We calculated the Young's modulus and transverse speed of sound of 19 crystals that contain potassium. The method was PBEsol, and the program was the unnamed code.

```
crystal              structure  Young's modulus (GPa)  transverse speed of sound (km/s)
Cs3KI2Cl2               I4/mmm                  14.18                             1.275
KTlAs2F12                  P-1                  15.74                             1.197
K2Na3I5                 I4/mmm                  18.87                             1.453
K2Li3TlI3Br3                Cm                  20.15                             1.335
K4IBr2Cl                I4/mmm                  23.37                             1.702
CsKTl2O2                   P-1                  27.15                             1.273
K2AlInTe4                I-42m                  30.62                             1.617
KNaAl2Te4                 I422                  33.78                             1.749
Rb5KF6                    C2/m                  38.31                             1.999
RbK5F6                    C2/m                  44.00                             2.468
K3NaSe2O8                P-3m1                  44.38                             2.356
KNaSb2O6                    R3                  79.82                             2.628
KCoF3         cubic perovskite                  83.21                             2.818
KCrS2                     R-3m                  93.41                             3.376
KZnF3         cubic perovskite                  94.93                             3.008
KBeN                      Cmce                 108.10                             4.247
KAsO2                     R-3m                 128.41                             3.418
CsRbK2Nb4O12            I4/mmm                 294.04                             4.657
KLiTa2O6                 Fm-3m                 301.25                             4.215
```

The Young's modulus of KLiTa2O6 is the highest in this set, at 301.25 GPa. At the other end, Cs3KI2Cl2 has a Young's modulus of 14.18 GPa. The Young's modulus generally increases with the transverse speed of sound. This holds for most, though not necessarily all, of the crystals. K2Na3I5 and CsKTl2O2 run against this trend. K2Na3I5 has the higher transverse speed of sound (1.453 km/s against 1.273 km/s). Yet its Young's modulus is lower, at 18.87 GPa against 27.15 GPa. KBeN and KLiTa2O6 are almost equal in transverse speed of sound. They are far apart in Young's modulus: 108.10 GPa against 301.25 GPa. Their values of transverse speed of sound are 4.247 km/s and 4.215 km/s. Averaged over the 6 crystals that contain oxygen, the Young's modulus is 145.84 GPa. Averaged over the rest, it is 47.59 GPa.